# The band gaps of crystals that contain indium

The table below lists the band gaps of 10 crystals that contain indium, calculated with PBE in Quantum ESPRESSO 7.5. Unlike the other columns, the mean atomic mass is not calculated but is determined by the formula alone.

```
crystal             mean atomic mass (u)  band gap (eV)
AlIn3As4 (Amm2)                       84          0.000
In5Sb3P2 (I-4m2)                     100          0.000
Zr2InTe3 (P-3m1)                     113          0.000
Ga2In3As3N2 (R3m)                     74          0.000
Sr2InSbN4 (C2/m)                      58          0.490
Ga3InAsP3 (P3m1)                      61          0.557
In2MoO6 (P4_2/mnm)                    47          0.880
AlIn3P4 (Cm)                          62          0.937
Sr2InAgO4 (P4/mmm)                    58          1.117
Al2GaInS6 (Cm)                        43          1.296
```

On the whole, the mean atomic mass is lower where the band gap is larger. The tendency does not hold for AlIn3P4 and Sr2InSbN4. The band gap is 0.937 eV for AlIn3P4 and 0.490 eV for Sr2InSbN4, but the mean atomic mass of AlIn3P4, 62 u, is higher than the 58 u of Sr2InSbN4. With PBE, calculated band gaps tend to fall below the measured ones.